This table collects calculated values for 10 crystals of four elements. The properties shown are maximum atomic spin moment and mean nearest-neighbour distance, and every value comes from PBE calculations in SIESTA.

| crystal | max. spin moment of an atom (μB) | mean nearest-neighbour distance (Å) |
|---|---|---|
| MnCoNiSi (F-43m) | 3.18 | 2.46 |
| Zr2HfVN4 (P4mm) | 1.71 | 2.18 |
| TiCrCN (Cm) | 1.91 | 2.09 |
| Ba2FeSnO6 (Fm-3m) | 3.21 | 2.18 |
| HfTiV2O8 (Pm) | 0.96 | 1.83 |
| Ba3Ti2TaO9 (P4/mmm) | 0.07 | 2.17 |
| Sr2HfRuO6 (P4/mcc) | 1.35 | 2.14 |
| LiCoPO4 (R-3) | 2.50 | 1.67 |
| Sr2HfRuO6 (I4/m) | 1.34 | 2.14 |
| Ba2CuI2Cl4 (I4/mmm) | 0.00 | 2.68 |

Of all the crystals in the table, Ba2CuI2Cl4 has the largest mean nearest-neighbour distance, at 2.68 Å, and LiCoPO4 has the smallest mean nearest-neighbour distance, at 1.67 Å. Sorting the crystals by maximum atomic spin moment does not bring any order into the mean nearest-neighbour distance. In this table, the two properties are not clearly related.